The following table contains calculated values of the degree of spin polarisation near the Fermi level and net spin moment per atom for 6 crystals that contain cerium. The calculations were performed in GPAW with PBEsol. The mean atomic mass is not a calculated result. It follows directly from the chemical formula.

```json
[
  {"crystal": "CeIr3B2 (P6/mmm)", "degree of spin polarisation (%)": 39, "mean atomic mass (u)": 123.1, "net moment per atom (μB)": 0.068},
  {"crystal": "CeBiS2O (P4/nmm)", "degree of spin polarisation (%)": 85, "mean atomic mass (u)": 85.8, "net moment per atom (μB)": 0.139},
  {"crystal": "Li2CeP2 (P4/nmm)", "degree of spin polarisation (%)": 87, "mean atomic mass (u)": 43.2, "net moment per atom (μB)": 0.173},
  {"crystal": "CeNiAs (P6_3/mmc)", "degree of spin polarisation (%)": 56, "mean atomic mass (u)": 91.2, "net moment per atom (μB)": 0.231},
  {"crystal": "Ce2AlBiO6 (P4/mmm)", "degree of spin polarisation (%)": 97, "mean atomic mass (u)": 61.2, "net moment per atom (μB)": 0.237},
  {"crystal": "CeZnSbO (P4/nmm)", "degree of spin polarisation (%)": 96, "mean atomic mass (u)": 85.8, "net moment per atom (μB)": 0.245}
]
```

- At 97 %, the degree of spin polarisation near the Fermi level of Ce2AlBiO6 is the highest in this set. That of CeIr3B2, at 39 %, is the lowest.
- The degree of spin polarisation near the Fermi level tends to decrease as the mean atomic mass increases. Crystals whose mean atomic mass is higher mostly show a lower degree of spin polarisation near the Fermi level.
- The tendency is not followed by Ce2AlBiO6 and Li2CeP2. Here Ce2AlBiO6 has the higher mean atomic mass, 61.2 u compared with 43.2 u, while its degree of spin polarisation near the Fermi level of 97 % is higher than the value of 87 % for Li2CeP2.
- The 3 crystals that contain oxygen have a mean degree of spin polarisation near the Fermi level of 93 %, compared with 61 % for the remaining crystals.

It should be kept in mind that these calculations do not show whether every crystal listed can be made. Some are known only on paper.